# Results for crystals of space group R3m: heat capacity at 300 K and effective electron mass

For 13 crystals of space group R3m, the heat capacity at 300 K and effective electron mass were calculated with PBEsol using VASP 6.6.1. The results are tabulated below.

```
crystal,isobaric heat capacity at 300 K (J/(K·mol of atoms)),electron mass (mₑ)
AlBP2,18.69,0.3
MgCdTe2,23.97,0.1
MgPbTeSe,25.01,0.2
ZnCdSeS,23.57,0.1
AlInP2,21.75,0.3
AlBAs2,20.52,0.3
GaAlAs2,22.75,0.1
Al2SbP,21.97,0.2
MgZnSeS,22.89,0.1
Al4AsP3,21.06,0.3
Rb2IBrO6,22.10,0.6
ZnCdTe2,24.34,0.1
Si3Ge,20.83,0.3
```

Crystals with a higher heat capacity at 300 K mostly had a smaller effective electron mass. MgPbTeSe and GaAlAs2 went against this tendency. MgPbTeSe had the higher heat capacity at 300 K (25.01 J/(K·mol of atoms) against 22.75 J/(K·mol of atoms)), yet its effective electron mass (0.2 mₑ) was larger than that of GaAlAs2 (0.1 mₑ). The highest heat capacity at 300 K in the table belonged to MgPbTeSe (25.01 J/(K·mol of atoms)), the lowest to AlBP2 (18.69 J/(K·mol of atoms)). With an almost equal heat capacity at 300 K, at 21.97 J/(K·mol of atoms) and 22.10 J/(K·mol of atoms), Al2SbP and Rb2IBrO6 still differed in the effective electron mass, at 0.2 mₑ and 0.6 mₑ. Averaged over the 3 crystals that contain tellurium, the heat capacity at 300 K was 24.44 J/(K·mol of atoms), against 21.61 J/(K·mol of atoms) for the rest.